# Ionisation energy, band gap and electron affinity for a set of films with (10-10) faces

All the values in the table below come from calculations, not measurements: r2SCAN in the unnamed code was used to work out the ionisation energy, band gap and electron affinity of 15 films with (10-10) faces. Before these calculations, the crystal structures were relaxed with a different method, PBEsol.

<table>
<tr><th>crystal</th><th>crystal structure</th><th>film</th><th>ionisation energy (eV)</th><th>band gap (eV)</th><th>electron affinity (eV)</th></tr>
<tr><td>Cs5RbCl6(10-10)</td><td>P-3m1</td><td>12.6 Å</td><td>5.6</td><td>4.014</td><td>1.61</td></tr>
<tr><td>MgO(10-10)</td><td>–</td><td>12 Å, Mg at the surface</td><td>5.5</td><td>3.725</td><td>1.76</td></tr>
<tr><td>Mg3ZnO4(10-10)</td><td>–</td><td>12 Å, Zn at the surface</td><td>5.9</td><td>2.660</td><td>3.25</td></tr>
<tr><td>Ga4BN5(10-10)</td><td>–</td><td>14 Å, B at the surface</td><td>6.1</td><td>2.262</td><td>3.83</td></tr>
<tr><td>GaN(10-10)</td><td>–</td><td>14 Å, Ga at the surface</td><td>5.9</td><td>2.026</td><td>3.87</td></tr>
<tr><td>CdTe(10-10)</td><td>P3_121</td><td>17.0 Å</td><td>5.0</td><td>1.137</td><td>3.89</td></tr>
<tr><td>AlGa3In2N6(10-10)</td><td>P31m</td><td>9.9 Å</td><td>5.6</td><td>1.589</td><td>3.98</td></tr>
<tr><td>Ga4InN5(10-10)</td><td>–</td><td>14 Å, In at the surface</td><td>4.9</td><td>0.820</td><td>4.03</td></tr>
<tr><td>CdSe(10-10)</td><td>wurtzite</td><td>7.4 Å</td><td>5.9</td><td>1.752</td><td>4.17</td></tr>
<tr><td>Sn3Te2Se(10-10)</td><td>P-3m1</td><td>7.6 Å</td><td>5.0</td><td>0.609</td><td>4.37</td></tr>
<tr><td>Sn3Te2S(10-10)</td><td>P-3m1</td><td>7.5 Å</td><td>5.1</td><td>0.670</td><td>4.39</td></tr>
<tr><td>CsKRhF6(10-10)</td><td>–</td><td>10 Å, Cs at the surface</td><td>4.8</td><td>0.369</td><td>4.48</td></tr>
<tr><td>K2RhF6(10-10)</td><td>–</td><td>10 Å, K at the surface</td><td>5.7</td><td>0.410</td><td>5.33</td></tr>
<tr><td>CrF3(10-10)</td><td>R-3c</td><td>7.1 Å</td><td>6.9</td><td>1.168</td><td>5.74</td></tr>
<tr><td>WTeO6(10-10)</td><td>R-3</td><td>4.4 Å</td><td>9.1</td><td>1.510</td><td>7.60</td></tr>
</table>

The electron affinity and the band gap tend to move in opposite directions in this table, although not without exception. Compare WTeO6(10-10) with Sn3Te2Se(10-10). Although WTeO6(10-10) has the larger electron affinity of the two (7.60 eV and 4.37 eV), its band gap of 1.510 eV is larger than the 0.609 eV of Sn3Te2Se(10-10). Comparing CdSe(10-10) with CdTe(10-10) gives another counter-example. Of the two, CdSe(10-10) has the larger electron affinity, 4.17 eV rather than 3.89 eV, and yet the band gap of CdSe(10-10), 1.752 eV, is larger than the 1.137 eV found for CdTe(10-10).